Overview of the calculated defect formation energy and maximum shift of a host atom of hydrogen interstitials

Calculations with PET-MAD-S 1.6 in UPET 0.3.1 were carried out for 15 hydrogen interstitials. The resulting defect formation energy and maximum shift of a host atom are summarized in the table.

| crystal | crystal structure | defect | defect formation energy (eV) | max. shift of a host atom (Å) |
|---|---|---|---|---|
| Zr | hcp | H interstitial, cell of 37 atoms | −0.690 | 0.02 |
| OsB2 | Pmmn | H interstitial, cell of 25 atoms | 1.622 | 0.03 |
| AgW3 | Cu3Au type | H interstitial, cell of 33 atoms | 0.609 | 0.05 |
| TaW2 | Fmmm | H interstitial, cell of 37 atoms | 0.110 | 0.06 |
| LiHg3 | P6_3/mmc | H interstitial, +1.2% biaxial strain in the (0001) plane, cell of 25 atoms | 1.367 | 0.07 |
| ZrN | I4/mmm | H interstitial, −0.75% biaxial strain in the (001) plane, cell of 33 atoms | 1.301 | 0.11 |
| Hf4CN3 | Pm-3m | H interstitial, cell of 33 atoms | 1.301 | 0.12 |
| Ba3C | P6_3/mcm | H interstitial, cell of 25 atoms | −0.878 | 0.15 |
| WSi2 | I4/mmm | H interstitial, cell of 28 atoms | 1.550 | 0.17 |
| InN | rock salt | H interstitial, cell of 33 atoms | 0.575 | 0.23 |
| AlGa2InO6 | Cm | H interstitial, cell of 31 atoms | 0.281 | 0.33 |
| Mg2Zn2CdO5 | R3m | H interstitial, cell of 31 atoms | 0.168 | 0.33 |
| KSrNbPO6 | F-43m | H interstitial, cell of 41 atoms | 1.787 | 0.39 |
| Zn6SeS5 | Cm | H interstitial, cell of 25 atoms | 1.957 | 0.70 |
| HgSe | I-4m2 | H interstitial, −0.75% biaxial strain in the (001) plane, cell of 33 atoms | 0.581 | 0.70 |

The maximum shift of a host atom and the defect formation energy do not appear to be related in any systematic way here.